Crystals that contain magnesium: calculated band gap, effective electron mass and effective hole mass

The following table reports the band gap, effective electron mass and effective hole mass of 11 crystals that contain magnesium. All values were computed at the RPBE level with SIESTA 5.4.2. Prior to these calculations, the geometries were relaxed with PBE. As is common for RPBE, the calculated band gaps are expected to fall below the measured values.

```
crystal             band gap (eV)  electron mass (mₑ)  hole mass (mₑ)
MgSiO3 (R3c)                5.012                0.44           1.892
Mg5ZnO6 (P2/m)              3.598                0.33           1.293
Mg5CdO6 (P2/m)              2.807                0.31           1.166
Mg2GeSnO6 (R3)              3.017                0.30           1.971
Mg5HgO6 (P2/m)              1.597                0.30           1.164
Mg2ZnCdS4 (P3m1)            2.219                0.21           0.628
MgZn6O7 (Cm)                1.249                0.19           0.585
MgZn4Te5 (R3m)              1.501                0.11           0.250
Mg2ZnHgTe4 (R3m)            0.900                0.10           0.236
Mg2Cd2HgSe5 (P3m1)          0.550                0.10           0.264
Mg2Zn2HgTe5 (R3m)           0.889                0.09           0.260
```

The band gap ranges from 0.550 eV for Mg2Cd2HgSe5 to 5.012 eV for MgSiO3. The data suggest that the effective electron mass is generally larger in crystals whose band gap is larger.

Not all crystals follow this pattern. The band gap is larger for Mg2GeSnO6 (3.017 eV) than for Mg5CdO6 (2.807 eV), whereas the effective electron mass of Mg2GeSnO6 (0.30 mₑ) is smaller than that of Mg5CdO6 (0.31 mₑ). Averaged over the 4 crystals that contain mercury, the band gap is 0.984 eV, and over the others 2.772 eV.